Table of density of states near the Fermi level, net spin moment per atom and work function for films with (110) faces

I ran r2SCAN+rVV10 calculations in VASP for 6 films with (110) faces, and the table gives the density of states near the Fermi level, net spin moment per atom and work function that came out of them. All structures come from an earlier relaxation with PBE.

| crystal | crystal structure | film | DOS within 0.2 eV of the Fermi level (states/eV per atom) | net moment per atom (μB) | work function (eV) |
|---|---|---|---|---|---|
| Fe3Co(110) | Fm-3m | 8.0 Å | 0.60 | 2.530 | 4.96 |
| Mn3Pt5Re2Sb5(110) | – | 11 Å, Re at the surface | 0.49 | 1.126 | 4.91 |
| MnFeNi4Si2(110) | – | 8 Å, Fe at the surface | 0.64 | 1.066 | 4.79 |
| MnNi2Si(110) | – | 8 Å, Mn at the surface | 0.59 | 1.159 | 4.74 |
| MnPtSb(110) | half-Heusler | 4.4 Å | 0.70 | 1.419 | 4.54 |
| HfCoSi(110) | half-Heusler | 8.2 Å | 0.68 | 0.000 | 3.82 |

The density of states near the Fermi level ranges from 0.49 states/eV per atom for Mn3Pt5Re2Sb5(110) to 0.70 states/eV per atom for MnPtSb(110). Crystals with a higher density of states near the Fermi level mostly have a smaller work function. The tendency does not hold for Fe3Co(110) and Mn3Pt5Re2Sb5(110). The density of states near the Fermi level of Fe3Co(110) is 0.60 states/eV per atom and that of Mn3Pt5Re2Sb5(110) is 0.49 states/eV per atom, but the work function of Fe3Co(110), 4.96 eV, is larger than the 4.91 eV of Mn3Pt5Re2Sb5(110).